# Crystals of three elements: bulk modulus, effective electron mass and maximum zone-centre phonon frequency without LO shift

Listed are 7 crystals of three elements together with their bulk modulus, effective electron mass and maximum zone-centre phonon frequency without LO shift. The values were calculated in VASP 6.6.1 with PBE.

| crystal | structure | bulk modulus (GPa) | electron mass (mₑ) | max. phonon at Γ, no LO shift (cm⁻¹) |
|---|---|---|---|---|
| BaBe3O4 | P-62c | 132 | 0.48 | 915.11 |
| LuBiO3 | P3m1 | 133 | 0.39 | 458.16 |
| Al5As2P3 | R3m | 76 | 0.33 | 445.72 |
| Mg2PI | P3m1 | 44 | 0.35 | 307.48 |
| MgZn3Se4 | Cm | 53 | 0.11 | 297.68 |
| CuAgCl2 | R3m | 36 | 0.20 | 236.67 |
| Na3I2Cl | P-3m1 | 18 | 0.33 | 188.58 |

The bulk modulus and the maximum zone-centre phonon frequency without LO shift tend to increase together: where the bulk modulus is higher, the maximum zone-centre phonon frequency without LO shift is mostly higher too. One departure from this pattern concerns LuBiO3 and BaBe3O4. The bulk modulus of LuBiO3 is higher (133 GPa against 132 GPa), while its maximum zone-centre phonon frequency without LO shift is lower (458.16 cm⁻¹ against 915.11 cm⁻¹).

BaBe3O4 and LuBiO3 have nearly the same bulk modulus, 132 GPa and 133 GPa, yet differ clearly in maximum zone-centre phonon frequency without LO shift, with 915.11 cm⁻¹ against 458.16 cm⁻¹. At the upper end of the maximum zone-centre phonon frequency without LO shift values stands BaBe3O4, with 915.11 cm⁻¹. At the lower end stands Na3I2Cl, with 188.58 cm⁻¹.